The table we put together listed the density of states near the Fermi level and maximum atomic spin moment of 8 point defects in crystals that contain oxygen, all calculated with r2SCAN in VASP 6.6.1. The geometries came from an earlier relaxation with PBEsol.

```
crystal    crystal structure                            defect  DOS within 0.4 eV of the Fermi level (states/eV per atom)  max. spin moment of an atom (μB)
LaFeO3                  Pnma         S-doped, cell of 40 atoms                                                      0.249                             3.887
Sr2TiReO6              Fm-3m        Ca-doped, cell of 40 atoms                                                      0.213                             1.799
VClO                       –                      25% S, sheet                                                      0.385                             1.761
CaNi4O8                 R-3m        Cu-doped, cell of 26 atoms                                                      0.410                             1.625
VO2                 P4_2/mnm        Ta-doped, cell of 24 atoms                                                      0.384                             1.308
TiVO4                   Cmmm  H interstitial, cell of 25 atoms                                                      0.286                             1.194
ZnNi2O4               I4_1/a        In-doped, cell of 28 atoms                                                      0.430                             1.111
HfTiV2O8                Immm                           12.5% N                                                      0.101                             0.929
```

Between maximum atomic spin moment and density of states near the Fermi level we found no clear relation in this table. When we split the table, the 4 crystals that contain vanadium averaged a maximum atomic spin moment of 1.298 μB and the rest one of 2.106 μB.